Table of band gap and effective electron mass for crystals that contain zinc

The values below are band gap and effective electron mass of 11 crystals that contain zinc, computed with SCAN as implemented in VASP. These calculations start from structures relaxed with another method, PBEsol.

```
crystal,structure,band gap (eV),electron mass (mₑ)
ZnGa2S4,I-4,2.9,0.248
ZnIn2Se4,Aem2,1.3,0.132
MgZn3Se4,Cm,2.1,0.143
ZnGaTlO4,R3m,0.7,0.161
Zn4TeSe2S,Pm,1.3,0.152
ZnCr2O4,spinel,2.2,1.099
ZnGa2Te4,I-4,1.2,0.348
Zn5TeSe2S2,I-4m2,1.6,0.140
Zn3Cd2SeS4,R3m,1.3,0.161
ScZnAlO4,R3m,3.8,0.424
MgZnGe2O4,P3m1,0.7,0.940
```

No clear tendency links the band gap of these crystals to their effective electron mass. The effective electron mass ranges from 0.132 mₑ for ZnIn2Se4 to 1.099 mₑ for ZnCr2O4. The 4 crystals that contain oxygen have a mean effective electron mass of 0.656 mₑ, the others a mean of 0.189 mₑ.